# Calculated net spin moment per atom, density of states near the Fermi level and mean nearest-neighbour distance for films that contain iron

The table below lists the net spin moment per atom, density of states near the Fermi level and mean nearest-neighbour distance of 12 films that contain iron, all calculated with PBEsol in VASP 6.6.1.

```
crystal        crystal structure                     film  net moment per atom (μB)  DOS within 0.2 eV of the Fermi level (states/eV per atom)  mean nearest-neighbour distance (Å)
AlFeCo2(110)                   –   8 Å, Al at the surface                       1.2                                                        0.6                                 2.37
TiFeSb(110)                    –   8 Å, Ti at the surface                       0.3                                                        0.8                                 2.41
Fe3Sn(110)                 Fm-3m                    8.4 Å                       1.8                                                        0.9                                 2.48
AlFe3Co2(110)             P4/mmm                    5.9 Å                       1.8                                                        1.0                                 2.39
AlFe(110)              CsCl type                   10.1 Å                       0.6                                                        1.0                                 2.45
FeCo2WP2(100)             Pmn2_1                    7.2 Å                       0.3                                                        1.0                                 2.23
Fe2TeSe(100)                Pmmn                    3.9 Å                       0.5                                                        1.1                                 2.38
FeCoPt2(110)                   –   8 Å, Co at the surface                       1.4                                                        1.1                                 2.54
Mn2Fe3(100)                 C2/m                   17.2 Å                       1.8                                                        1.2                                 2.38
Ta3Fe(001)                     –  13 Å, Fe at the surface                       0.4                                                        1.3                                 2.69
FeNi4(100)                     –   7 Å, Ni at the surface                       1.1                                                        1.4                                 2.40
MnFe(110)              CsCl type                    5.9 Å                       1.7                                                        1.5                                 2.36
```

For these crystals, density of states near the Fermi level and net spin moment per atom vary largely independently of each other.